Maximum gap near the Fermi level and defect formation energy of point defects in crystals that contain sulfur

Calculated values of the maximum gap near the Fermi level and defect formation energy follow for 16 point defects in crystals that contain sulfur. The method is PBE, and the program is ABINIT.

```
crystal     crystal structure                                                     defect  max. gap near the Fermi level (eV)  defect formation energy (eV)
CdHgSeS                   R3m                               Hg vacancy, cell of 27 atoms                                0.22                          2.19
TiSn3Se2S6                 Cm  S-on-Sn antisite (next to 5 S and 1 Se), cell of 24 atoms                                0.31                          2.43
Cd4Hg2TeS5                 Cm                  S vacancy (site 3 of 5), cell of 23 atoms                                0.55                          1.41
AlGaIn2S6                  R3          Ga-on-In antisite (site 1 of 2), cell of 30 atoms                                0.59                          0.12
Al5CuS8                 F-43m           S-on-Al antisite (6-fold site), cell of 28 atoms                                0.61                          4.94
PtSiS                   P2_13                               Si vacancy, cell of 23 atoms                                0.61                          3.76
Cd3SeS2                  P3m1                               Se vacancy, cell of 23 atoms                                0.95                          2.67
Sn4SeS7                   R3m           S-on-Sn antisite (next to 6 S), cell of 24 atoms                                0.95                          2.98
BaPt2S3              P4_12_12                          Li interstitial, cell of 25 atoms                                0.98                         -0.07
AgGaS2                  I-42d                               Ga vacancy, cell of 31 atoms                                1.05                          4.27
Zn2Hg2SeS3               Pmm2                  S vacancy (site 2 of 2), cell of 31 atoms                                1.06                          1.35
BaPbSeS                   R3m                               Se vacancy, cell of 27 atoms                                1.08                          2.94
Zn3CdSe2S2               P3m1                Zn vacancy (next to 4 Se), cell of 31 atoms                                1.22                          3.23
KBiS2                    R-3m                         Bi-on-K antisite, cell of 28 atoms                                1.39                          3.06
Si2TeS3                    C2                  S vacancy (site 1 of 2), cell of 35 atoms                                1.92                          2.07
ZnAl2S4                spinel                           F interstitial, cell of 29 atoms                                2.35                         -0.21
```

The largest maximum gap near the Fermi level belongs to the F interstitial in ZnAl2S4 (2.35 eV), the smallest maximum gap near the Fermi level to the Hg vacancy in CdHgSeS (0.22 eV). Sorting by the maximum gap near the Fermi level does not give any clear pattern in the defect formation energy. For the 3 crystals that contain zinc, the maximum gap near the Fermi level averages 1.54 eV, compared with 0.86 eV for all others. The maximum gap near the Fermi level is almost equal for the Ga vacancy in AgGaS2 and the S vacancy in Zn2Hg2SeS3, at 1.05 eV and 1.06 eV. Their defect formation energy differs clearly: 4.27 eV against 1.35 eV.

The energies listed are those of neutral defects, where atoms are exchanged with the pure elements.